For 6 crystals of three elements, the linear thermal expansion coefficient at 300 K and Young's modulus were calculated with PBE using Quantum ESPRESSO. The values are given below.

```
crystal                   linear thermal expansion at 300 K (×10⁻⁶/K)  Young's modulus (GPa)
AlBAs2 (P-4m2)                                                      6                    150
KZnF3 (cubic perovskite)                                           16                     86
YScCu2 (Heusler)                                                   14                     83
Sr2SeS (P4/mmm)                                                    16                     73
NaLiS (half-Heusler)                                               32                     31
RbKCl2 (P4/mmm)                                                    42                     21
```

The highest Young's modulus in the table is found for AlBAs2 (150 GPa), and the lowest Young's modulus for RbKCl2 (21 GPa). A larger linear thermal expansion coefficient at 300 K mostly goes together with a lower Young's modulus in this table. Exceptions exist, such as KZnF3 compared with YScCu2. The linear thermal expansion coefficient at 300 K of KZnF3 (16 ×10⁻⁶/K) is larger than that of YScCu2 (14 ×10⁻⁶/K), but its Young's modulus (86 GPa) is higher than 83 GPa.